### Films with (001) faces that contain selenium: electron affinity, ionisation energy and minimum direct gap

Below are the electron affinity, ionisation energy and minimum direct gap of 9 films with (001) faces that contain selenium. Each value comes from a PBE calculation carried out in GPAW. All structures had been relaxed with PBEsol before the properties were calculated with a different method.

```
crystal,crystal structure,film,electron affinity (eV),ionisation energy (eV),minimum direct gap (eV)
Os3Te2Se4(001),–,"9 Å, Te at the surface",4.2,4.45,0.245
Os3Se4S2(001),–,"9 Å, S at the surface",4.6,4.92,0.284
OsSe2(001),–,"9 Å, Se at the surface",4.5,4.74,0.285
Zn3W3Se4O8(001),–,"7 Å, Se at the surface",4.4,4.74,0.658
PbSe(001),rock salt,18.3 Å,3.5,4.26,0.788
Ta3In3Se4O8(001),–,"8 Å, Se at the surface",5.4,5.84,0.894
Ti2SeO3(001),–,"9 Å, Se at the surface",5.0,6.64,1.893
Hf2SeO3(001),–,"10 Å, Se at the surface",4.1,6.18,2.041
Si5Se2O8(001),–,"9 Å, Se at the surface",4.0,6.46,2.473
```

The minimum direct gap and the ionisation energy largely go together: a larger minimum direct gap usually comes with a higher ionisation energy. PbSe(001) and Os3Se4S2(001) provide a counterexample. The minimum direct gap of PbSe(001) is larger (0.788 eV against 0.284 eV), but the ionisation energy of PbSe(001) is lower (4.26 eV against 4.92 eV).